Formation energy and minimum direct gap for a set of crystals of space group R3m

The table lists 13 crystals of space group R3m. For each one it gives the formation energy and minimum direct gap. All values were calculated with PBEsol in VASP.

| crystal | formation energy (eV/atom) | minimum direct gap (eV) |
|---|---|---|
| SrCaTi2O6 | -3.251 | 2.14 |
| MgScGaO4 | -2.791 | 3.28 |
| RbLiTa2O6 | -2.678 | 2.54 |
| Ca3AsPO8 | -2.645 | 4.37 |
| Y2ScAlN4 | -1.660 | 1.05 |
| BaSrAsI | -1.528 | 1.26 |
| Cs2GeSnI6 | -1.075 | 0.21 |
| BaSnNCl | -0.821 | 1.60 |
| Zn2Be3Cd2S7 | -0.778 | 1.73 |
| MgAlGa3CdSe8 | -0.632 | 0.64 |
| Sn4SeS7 | -0.419 | 0.84 |
| KSe3Cl | -0.402 | 0.96 |
| TiCdAs2 | -0.121 | 0.79 |

- Sort the crystals by minimum direct gap, and the formation energy mostly falls as you go.
- KSe3Cl and Cs2GeSnI6 go against the trend. The minimum direct gap is 0.96 eV for KSe3Cl and 0.21 eV for Cs2GeSnI6. But the formation energy is -0.402 eV/atom for KSe3Cl and -1.075 eV/atom for Cs2GeSnI6, so it is higher for KSe3Cl.
- Ca3AsPO8 breaks the pattern too when set beside SrCaTi2O6. It has the larger minimum direct gap of the two, 4.37 eV against 2.14 eV. Its formation energy of -2.645 eV/atom is still higher than the -3.251 eV/atom found for SrCaTi2O6.
- The 4 crystals that contain oxygen have a mean formation energy of -2.841 eV/atom. The others average -0.826 eV/atom.
- At the top for formation energy stands TiCdAs2, with -0.121 eV/atom. At the bottom stands SrCaTi2O6, with -3.251 eV/atom.